Calculated volume per atom, formation energy and density of states near the Fermi level of crystals that contain silicon

The table below gives calculated values of the volume per atom, formation energy and density of states near the Fermi level for 10 crystals that contain silicon. All calculations used PBE as implemented in VASP.

\begin{tabular}{lrrr}
\hline
crystal & volume per atom (Å³) & formation energy (eV/atom) & DOS within 0.2 eV of the Fermi level (states/eV per atom) \\
\hline
Nb2SiN3 (P-3m1) & 9.8 & -0.70 & 0.430 \\
MnSi2 (I4/mmm) & 11.8 & -0.33 & 0.286 \\
TaW2Si6 (Fmmm) & 14.0 & -0.36 & 0.266 \\
TiPdSi2 (Pmc2\_1) & 14.9 & -0.49 & 0.444 \\
Ta2NbSi4Ge2 (C2) & 15.2 & -0.40 & 0.363 \\
Ta2ZnSi (Pmmm) & 15.9 & -0.07 & 0.457 \\
Pt2SiGe (P2\_1/m) & 16.2 & -0.57 & 0.263 \\
YSi (CsCl type) & 22.1 & -0.42 & 1.040 \\
Si3Sn4C (Pm) & 22.5 & 0.27 & 0.297 \\
Si3Sn2 (R3m) & 26.3 & 0.16 & 0.134 \\
\hline
\end{tabular}

For these crystals, knowing the formation energy gives little indication of the density of states near the Fermi level. Of all entries, YSi has the highest density of states near the Fermi level (1.040 states/eV per atom) and Si3Sn2 the lowest (0.134 states/eV per atom).